Computed minimum direct gap, ionisation energy and electron affinity across films that contain oxygen

This table holds calculated minimum direct gap, ionisation energy and electron affinity for 9 films that contain oxygen. The method was PBE, and the program was VASP 6.6.1.

| crystal | crystal structure | film | minimum direct gap (eV) | ionisation energy (eV) | electron affinity (eV) |
|---|---|---|---|---|---|
| Rh2O3(0001) | R-3c | 9.3 Å | 0.4 | 5.0 | 4.5 |
| Mg7Zn2O9(110) | – | 14 Å, Zn at the surface | 1.3 | 5.7 | 4.4 |
| GeSnO4(001) | I4_1/a | 5.5 Å | 1.3 | 7.7 | 6.5 |
| Ca2PbO4(010) | Pbam | 14.9 Å | 1.7 | 5.1 | 3.6 |
| RbBiO2(001) | C2/c | 10.1 Å | 2.2 | 4.3 | 2.2 |
| NaYO2(11-20) | R-3m | 3.4 Å | 2.6 | 4.3 | 1.7 |
| CaMgSn2O6(0001) | – | 10 Å, Ca at the surface | 2.7 | 3.6 | 1.1 |
| MgHf2O5(010) | Cmcm | 10.3 Å | 3.5 | 7.1 | 3.5 |
| Al2O3(0001) | R-3c | 10.9 Å | 4.7 | 6.5 | 1.8 |

Top of the range in electron affinity: GeSnO4(001), 6.5 eV. Bottom: CaMgSn2O6(0001), 1.1 eV. A larger minimum direct gap usually goes with a smaller electron affinity in this table.

MgHf2O5(010) goes against this. Its minimum direct gap is larger than that of NaYO2(11-20) (3.5 eV against 2.6 eV). Yet its electron affinity is larger (3.5 eV against 1.7 eV). One more exception concerns Al2O3(0001) and CaMgSn2O6(0001). The minimum direct gap is 4.7 eV for Al2O3(0001) and 2.7 eV for CaMgSn2O6(0001), so it is larger for Al2O3(0001). The electron affinity is 1.8 eV for Al2O3(0001) and 1.1 eV for CaMgSn2O6(0001). So Al2O3(0001) has the larger electron affinity here as well.